# Results for crystals that contain copper: transverse speed of sound, Young's modulus, density and maximum zone-centre phonon frequency without LO shift

For 15 crystals that contain copper, the transverse speed of sound, Young's modulus, density and maximum zone-centre phonon frequency without LO shift were calculated with r2SCAN using the unnamed code, and the results are collected in the table below.

```
crystal,transverse speed of sound (km/s),Young's modulus (GPa),density (g/cm³),"max. phonon at Γ, no LO shift (cm⁻¹)"
CuInS2 (I-42d),2.40,73,4.7,320
InCuSe2 (P-4m2),2.03,62,5.7,208
In2Cu2Te3S (C2),2.00,61,5.8,276
Cu2O (Pn-3m),1.09,22,6.2,646
CuAgSn2 (P-3m1),1.91,78,8.1,191
Lu2Ga8Cu (P4/mmm),2.16,100,8.3,224
GaNiCu (P3m1),2.28,123,8.7,258
TiAlCuW (F-43m),2.39,142,9.1,297
AlCu2Pt (P-3m1),2.51,181,10.8,333
AlCuAgIr (P3m1),2.43,176,11.3,383
AlCuPt (P3m1),2.26,155,11.3,351
CuAgIrRu (P3m1),2.47,218,13.6,254
AlCuPt2 (I-4m2),1.72,118,14.2,232
Ta2CuW (P4/mmm),2.01,175,15.9,197
CuIr (WC type),2.38,246,16.1,244
```

The highest Young's modulus in the table belongs to CuIr, at 246 GPa, and the lowest to Cu2O, at 22 GPa. As a rule, though not in every case, the Young's modulus is higher where the density is higher. Compare AlCuPt2 with AlCu2Pt: the former has the higher density, at 14.2 g/cm³ against 10.8 g/cm³, but its Young's modulus of 118 GPa is lower than the 181 GPa of AlCu2Pt.